# Calculated net spin moments per atom of crystals of space group P3m1

The 10 crystals of space group P3m1 in the table are listed with their net spin moments per atom. These were obtained from calculations with PBE in CP2K 2026.2. The crystal structures had been relaxed with PBE+D3(BJ) beforehand. Unlike the other columns, the mean atomic mass is fixed by the chemical formula.

```
crystal     net moment per atom (μB)  mean atomic mass (u)
PtReMo2S8                       0.00                  69.1
ReW2MoSe8                       0.03                 106.8
VW3SeS7                         0.07                  75.5
Ti2VTe3Se3                      0.12                  85.2
Hf2VTe3Se3                      0.13                 114.2
Zr2VTe3Se3                      0.13                  94.8
HfVPtSe6                        0.14                  99.8
VWTe2Se2                        0.15                 108.0
TiAlO3                          0.20                  24.6
V2Se3S                          0.28                  61.8
```

No clear connection between the mean atomic mass and the net spin moment per atom can be seen here. Highest value of net spin moment per atom: V2Se3S, 0.28 μB. Lowest value: PtReMo2S8, 0.00 μB.

Whether every crystal listed here can be made is not determined by these calculations, and some are known only as calculated structures.